Using LAMMPS with rigid-ion Morse, we calculated the mean nearest-neighbour distances of 11 crystals of space group P2_1/c that contain oxygen. The results are tabulated here. No calculation enters the mean atomic mass, which is fixed by the formula.

```
crystal    mean atomic mass (u)  mean nearest-neighbour distance (Å)
SiGeO4                     27.5                                 1.83
Zn2SiSnO6                  37.4                                 1.89
MgSiO3                     20.1                                 1.68
TiSiO4                     23.3                                 1.84
Ca2SiO4                    24.6                                 1.81
TiGeO4                     30.7                                 1.91
GeSnO4                     42.6                                 1.91
Sc2ZnSiO6                  27.9                                 1.89
TiSnO4                     38.4                                 1.98
SnSiO4                     35.1                                 1.83
Ca2GeO4                    31.0                                 1.88
```

A larger mean nearest-neighbour distance mostly goes with a higher mean atomic mass, though not in every case. An exception is Sc2ZnSiO6, whose mean nearest-neighbour distance of 1.89 Å exceeds that of SnSiO4 (1.83 Å), yet whose mean atomic mass (27.9 u) is lower than that of SnSiO4 (35.1 u). Likewise, TiGeO4 shows a larger mean nearest-neighbour distance than Zn2SiSnO6 (1.91 Å versus 1.89 Å), while its mean atomic mass (30.7 u) is lower than that of Zn2SiSnO6 (37.4 u). The largest mean nearest-neighbour distance in the table belongs to TiSnO4 (1.98 Å), the smallest to MgSiO3 (1.68 Å). Mean nearest-neighbour distance increases monotonically along TiSiO4 1.84 Å, TiGeO4 1.91 Å, TiSnO4 1.98 Å, where a single element moves down its group. For TiSiO4 and SnSiO4, the mean nearest-neighbour distances almost coincide at 1.84 Å and 1.83 Å, while the mean atomic masses are 23.3 u and 35.1 u.